The table below lists the density and volume per atom of 11 crystals of the CsCl type, as calculated with PET-OMAD-S in UPET.

```
crystal,density (g/cm³),volume per atom (Å³)
KBr,3.25,30.4
CaAg,5.09,24.2
RbW,9.00,24.9
HfTi,9.95,18.9
PbBi,11.48,30.1
ScPt,11.52,17.3
AlAu,11.61,16.0
TlBi,11.67,29.4
HfNb,11.73,19.2
ZnPt,15.57,13.9
PtRu,16.92,14.5
```

On the whole, a larger volume per atom is accompanied by a lower density, though some exceptions occur. An exception to this is found in TlBi and HfTi. The volume per atom of TlBi is larger (29.4 Å³ against 18.9 Å³), yet its density is higher, at 11.67 g/cm³ compared with 9.95 g/cm³.

The atoms of TlBi take up more room than those of HfTi, yet TlBi has the higher density. The reason is that its atoms are heavier on average (207 u against 113 u), and density is the mean atomic mass divided by the volume per atom. A second departure from the trend is seen for PbBi and CaAg. Here the larger volume per atom is held by PbBi, at 30.1 Å³ as opposed to 24.2 Å³, whereas its density of 11.48 g/cm³ is higher than the value of 5.09 g/cm³ calculated for CaAg. Although PbBi has the larger volume per atom, it is the denser of the two. This is explained by the mean atomic mass: 208 u for PbBi against 74 u for CaAg. Since density is mean atomic mass divided by volume per atom, the heavier atoms more than make up for the larger volume. The 3 crystals that contain platinum have a mean volume per atom of 15.2 Å³, whereas the mean for the others is 24.1 Å³.